## Computed minimum direct gaps of crystals with the antifluorite structure

The table lists the minimum direct gaps of 16 crystals with the antifluorite structure, which we calculate with HSE06@PBE in GPAW. Before these calculations, we relax the crystal structures with r2SCAN. The column for mean atomic mass follows directly from each formula and involves no calculation of the crystal.

```
crystal,mean atomic mass (u),minimum direct gap (eV)
Ca2Ge,50.9,1.174
Ca2Si,36.1,1.176
Ca2Pb,95.8,1.313
Na2Te,57.9,2.791
K2Te,68.6,2.896
Rb2Se,83.3,2.950
Na2Se,41.7,2.955
K2Se,52.4,3.070
Rb2S,67.7,3.288
K2S,36.8,3.464
K2O,31.4,3.776
Li2Te,47.2,3.937
Li2Se,31.0,4.352
Be2C,10.0,5.084
Li2S,15.3,5.322
Li2O,10.0,7.215
```

At 7.215 eV, the minimum direct gap of Li2O exceeds that of every other crystal here, and at 1.174 eV, the minimum direct gap of Ca2Ge falls below all the rest. Crystals with a larger minimum direct gap mostly have a lower mean atomic mass.

One exception involves Rb2S and Ca2Si. The minimum direct gap of Rb2S is larger (3.288 eV against 1.176 eV), but its mean atomic mass is higher (67.7 u against 36.1 u). Compare Rb2Se and Na2Se: the minimum direct gap is almost equal (2.950 eV, 2.955 eV), whereas the mean atomic mass differs clearly (83.3 u, 41.7 u).